We calculated the minimum direct gap, volume per atom and formation energy for 12 crystals that contain oxygen with optB88-vdW in SIESTA. The results are given in the table. The column for mean atomic mass did not come from the calculations. It was worked out from the formula.

| crystal | minimum direct gap (eV) | volume per atom (Å³) | mean atomic mass (u) | formation energy (eV/atom) |
|---|---|---|---|---|
| NaLiAl2O4 (C222_1) | 4.1 | 11.9 | 18.5 | −2.909 |
| YAlO3 (Pnma) | 5.7 | 10.5 | 32.8 | −3.730 |
| LaScAl2O6 (R32) | 3.7 | 10.6 | 33.4 | −3.584 |
| KScZr2O6 (P4/mmm) | 2.0 | 13.7 | 36.2 | −3.327 |
| K2TaNbO6 (P4/mmm) | 1.8 | 12.9 | 44.8 | −3.061 |
| Ba2ZrTiO6 (P4mm) | 2.4 | 14.2 | 51.0 | −3.671 |
| SrO (P6_3/mmc) | 2.6 | 20.5 | 51.8 | −3.131 |
| ZnSnO2 (Imma) | 1.7 | 17.2 | 54.0 | −1.353 |
| BaSn3Pb2O9 (P4/mmm) | 0.8 | 14.5 | 70.1 | −1.900 |
| HfO2 (Pca2_1) | 4.5 | 11.3 | 70.2 | −3.955 |
| HfO2 (I4_1/amd) | 4.6 | 14.2 | 70.2 | −3.911 |
| Sn2Pb4Sb2O13 (Imm2) | 1.6 | 15.1 | 72.3 | −1.521 |

When the crystals were compared by formation energy and by minimum direct gap, a higher formation energy was mostly matched by a smaller minimum direct gap. For NaLiAl2O4 compared with KScZr2O6, the tendency was reversed. The formation energy was −2.909 eV/atom against −3.327 eV/atom, while the minimum direct gap was 4.1 eV against 2.0 eV, so NaLiAl2O4 had the higher formation energy and still the larger minimum direct gap.

In this set, the minimum direct gap ranged from 0.8 eV for BaSn3Pb2O9 to 5.7 eV for YAlO3. For the 3 entries that contain tin, the mean minimum direct gap came to 1.4 eV, whereas the other entries gave 3.5 eV. Nearly equal formation energies did not mean similar minimum direct gaps: YAlO3 and Ba2ZrTiO6, at −3.730 eV/atom and −3.671 eV/atom, had minimum direct gaps of 5.7 eV and 2.4 eV.